**Calculated substitution energy, distance to the site's neighbours and maximum gap near the Fermi level of point defects in crystals that contain cadmium**

For 11 point defects in crystals that contain cadmium, the table gives the substitution energy, distance to the site's neighbours and maximum gap near the Fermi level as calculated with r2SCAN+D3(BJ)-ATM in the unnamed plane-wave code.

<table>
<tr><th>crystal</th><th>crystal structure</th><th>defect</th><th>substitution energy (eV)</th><th>mean distance to neighbours (Å)</th><th>max. gap near the Fermi level (eV)</th></tr>
<tr><td>CdCN2</td><td>R-3m</td><td>Al-doped, cell of 64 atoms</td><td>2.783</td><td>1.7080</td><td>2.29</td></tr>
<tr><td>Li2CdGeSe4</td><td>I-42m</td><td>Zn-doped, cell of 40 atoms</td><td>-0.011</td><td>2.4810</td><td>1.90</td></tr>
<tr><td>Cd3SeS2</td><td>Cm</td><td>P-doped, cell of 36 atoms</td><td>2.429</td><td>2.4997</td><td>1.21</td></tr>
<tr><td>CdTe</td><td>wurtzite</td><td>Cu-doped, cell of 36 atoms</td><td>1.521</td><td>2.5886</td><td>1.18</td></tr>
<tr><td>CdSnO3</td><td>Pnma</td><td>Bi-doped, cell of 40 atoms</td><td>3.182</td><td>2.1784</td><td>1.16</td></tr>
<tr><td>In4CdP4S</td><td>R3m</td><td>Al-doped, cell of 40 atoms</td><td>-0.626</td><td>2.4006</td><td>1.07</td></tr>
<tr><td>Mg2ZnCdO4</td><td>P4/mmm</td><td>Cl-doped, cell of 32 atoms</td><td>4.518</td><td>2.4367</td><td>0.92</td></tr>
<tr><td>CdSiAs2</td><td>I-42d</td><td>Au-doped, cell of 40 atoms</td><td>1.142</td><td>2.5438</td><td>0.79</td></tr>
<tr><td>Zn5Cd2Se2S5</td><td>R3m</td><td>Sb-doped, cell of 42 atoms</td><td>3.349</td><td>2.6667</td><td>0.68</td></tr>
<tr><td>CdCu2SnSe4</td><td>I-42m</td><td>Bi-doped, cell of 32 atoms</td><td>1.072</td><td>2.7544</td><td>0.27</td></tr>
<tr><td>CdCu2GeS4</td><td>Pmn2_1</td><td>Br-doped, cell of 32 atoms</td><td>1.123</td><td>2.6501</td><td>0.24</td></tr>
</table>

In the table, the largest maximum gap near the Fermi level belongs to Al-doped CdCN2 (2.29 eV) and the smallest maximum gap near the Fermi level to Br-doped CdCu2GeS4 (0.24 eV). Where the maximum gap near the Fermi level is larger, the distance to the site's neighbours is mostly smaller. An exception is Zn-doped Li2CdGeSe4: its maximum gap near the Fermi level is larger than that of Bi-doped CdSnO3 (1.90 eV against 1.16 eV), yet its distance to the site's neighbours is larger (2.4810 Å against 2.1784 Å). All defects are taken as neutral, with energies for atoms exchanged with the pure elements.